For 13 crystals of three elements, the density, volume per atom, density of states near the Fermi level and formation energy were calculated with LAK using VASP 6.6.1, and the results are collected below.

```
crystal	structure	density (g/cm³)	volume per atom (Å³)	DOS within 0.2 eV of the Fermi level (states/eV per atom)	formation energy (eV/atom)
Ta2NbN3	P-6	11.72	11.730	0.1	-1.2955
In2BiP	R3m	5.78	33.712	0.1	-0.1971
InBiN2	P4/mmm	9.46	15.435	0.2	0.5883
Hf5C2N3	R-3m	13.12	12.129	0.2	-1.5912
MgAuN	half-Heusler	8.88	14.661	0.2	0.4066
Li2AuSn	F-43m	7.71	17.741	0.2	-0.4587
CoIrSi4	P4/mmm	7.23	13.921	0.3	-0.3205
ZrHfN2	P4/mmm	10.25	12.061	0.3	-1.8099
Zr3GeSn2	Cm	7.08	22.807	0.4	-0.3703
HfTiSi2	Cmmm	7.15	16.404	0.5	-0.3471
HfMo2C3	P-3m1	10.05	11.187	0.5	-0.2626
TaWC2	Pmm2	14.43	11.189	0.6	-0.1446
Zr3CN	R3c	6.47	15.394	0.7	-1.0903
```

In general, where the volume per atom is larger, the density is lower, with some exceptions. It does not hold for InBiN2 and CoIrSi4. Here the crystal with the larger volume per atom, InBiN2 (15.435 Å³ against 13.921 Å³), is also the one whose density is higher (9.46 g/cm³ against 7.23 g/cm³). InBiN2 is the denser of the two even though it has the larger volume per atom. The reason is that its atoms are heavier on average: 88.0 u against 60.6 u for CoIrSi4. Since density is mean atomic mass over volume per atom, the heavier atoms more than make up for the extra room. For the 4 crystals that contain carbon, the mean density is 11.02 g/cm³, while the other crystals average 8.36 g/cm³.